Outward shift of the neighbours and maximum gap near the Fermi level of point defects in crystals that contain zinc

This table covers 7 point defects in crystals that contain zinc. For each, it gives the outward shift of the neighbours and maximum gap near the Fermi level, calculated with PBE in Quantum ESPRESSO 7.5.

| crystal | crystal structure | defect | mean outward shift of neighbours (Å) | max. gap near the Fermi level (eV) |
|---|---|---|---|---|
| ZnS | I-4m2 | S vacancy, −1.2% biaxial strain in the (001) plane, cell of 31 atoms | -0.308 | 2.0 |
| MgZnO2 | Cm | Mg vacancy (site 2 of 3), cell of 35 atoms | 0.230 | 1.9 |
| ZnBeO2 | I-42d | O vacancy, cell of 31 atoms | 0.275 | 1.8 |
| Zn2SeS | P-4m2 | Se vacancy, +3% biaxial strain in the (001) plane, cell of 31 atoms | -0.124 | 1.6 |
| MgZn3O4 | R3m | O vacancy (site 1 of 4), cell of 31 atoms | -0.161 | 1.3 |
| MgZn5O6 | P3m1 | O vacancy (site 3 of 6), cell of 35 atoms | -0.073 | 0.6 |
| Mg2ZnCdO4 | P4/mmm | Mg-on-Cd antisite, cell of 32 atoms | -0.121 | 0.4 |

For maximum gap near the Fermi level, the S vacancy in ZnS stands at the top with 2.0 eV. The Mg-on-Cd antisite in Mg2ZnCdO4 stands at the bottom with 0.4 eV. Here, knowing the outward shift of the neighbours says little about the maximum gap near the Fermi level. For the 4 crystals that contain magnesium, the maximum gap near the Fermi level averages 1.1 eV. The remaining crystals average 1.8 eV.